The table lists the longitudinal speed of sound, Young's modulus and elastic constant C12 of 19 crystals that contain copper. All values were calculated with PET-MAD-S 1.6 in UPET.

```
crystal       structure  longitudinal speed of sound (km/s)  Young's modulus (GPa)  C12 (GPa)
MgCu4S5             I-4                               5.138                   47.4       70.6
Cu2HgSiSe4        I-42m                               3.952                   66.7       55.0
Al4CuW           I4/mmm                               5.593                  137.7       90.1
CuSe        zinc blende                               4.188                   47.4       73.3
GaCuO2             R-3m                               6.417                  179.8       89.0
AlCu          NiAs type                               5.610                  137.3       73.0
Ga2CuAsS2         I-4m2                               5.030                   91.9       29.0
Ti3Cu2W          P4/mmm                               4.664                  101.5      137.6
In2CuBiSe2        I-4m2                               3.412                   49.9       29.8
CuO            wurtzite                               5.468                   40.1      141.3
ZnCu          NiAs type                               4.626                  133.8       93.4
CuGePF           P4/mmm                               5.328                  112.8       40.2
Cu2AgAu          I4/mmm                               3.741                  100.8       96.8
Ti2AlCu          I4/mmm                               6.084                  143.6       65.7
TiNbAl5Cu        P4/mmm                               7.079                  207.2       97.4
TaCu3S4           I-42m                               4.432                   55.8       74.3
AlCu2Ru           P-3m1                               5.395                  164.9      148.9
MgHfCu2Te4          I-4                               3.275                   29.6       44.1
CuAuSn2           P-3m1                               3.460                   74.9       71.6
```

Of all crystals listed, TiNbAl5Cu has the highest Young's modulus (207.2 GPa). MgHfCu2Te4 has the lowest Young's modulus (29.6 GPa). There is a tendency for longitudinal speed of sound and Young's modulus to move in the same direction. Crystals with a higher longitudinal speed of sound mostly show a higher Young's modulus. Compare CuO with Cu2AgAu. The longitudinal speed of sound is 5.468 km/s for CuO and 3.741 km/s for Cu2AgAu. The Young's modulus, however, is 40.1 GPa for CuO and 100.8 GPa for Cu2AgAu, so that of CuO is lower. MgCu4S5 and CuAuSn2 likewise depart from the tendency. Of the two, MgCu4S5 has the higher longitudinal speed of sound (5.138 km/s against 3.460 km/s). Its Young's modulus (47.4 GPa) is still lower than that of CuAuSn2 (74.9 GPa). Compare CuO and AlCu2Ru. Their longitudinal speeds of sound are 5.468 km/s and 5.395 km/s, nearly equal. Their Young's moduli are 40.1 GPa and 164.9 GPa, clearly different. Of the crystals listed, 5 contain aluminium. These have a mean Young's modulus of 158.1 GPa, compared with 80.9 GPa for the remainder.